In this exercise we look at 9 films that contain antimony. For each one, the surface energy and mean nearest-neighbour distance were calculated with PET-MAD-S 1.6, using UPET 0.3.1.

```
crystal           crystal structure    film  surface energy (J/m²)  mean nearest-neighbour distance (Å)
K5Ba2Sb3(100)                I4/mmm   5.8 Å                   0.27                                3.471
La2Sb(100)                   I4/mmm   9.3 Å                   0.83                                3.238
LaSbTe(100)                  P4/nmm  10.9 Å                   0.86                                3.151
GaIn2Sb2As(010)                Imm2   5.7 Å                   0.28                                2.791
Ge2Sb2Te5(010)                   Cm   6.0 Å                   0.08                                2.758
Li2InSbSe4(100)               I-4m2  13.9 Å                   0.25                                2.694
Ga3Sb2As(11-20)                P3m1   8.6 Å                   0.55                                2.540
Al2SbP(11-20)                   R3m  16.6 Å                   0.60                                2.440
Al4SbAsP2(11-20)                R3m   6.1 Å                   0.81                                2.402
```

The largest mean nearest-neighbour distance in the table belongs to K5Ba2Sb3(100) (3.471 Å). The smallest belongs to Al4SbAsP2(11-20) (2.402 Å). Plotting surface energy against mean nearest-neighbour distance for this table would show a scatter without a clear trend.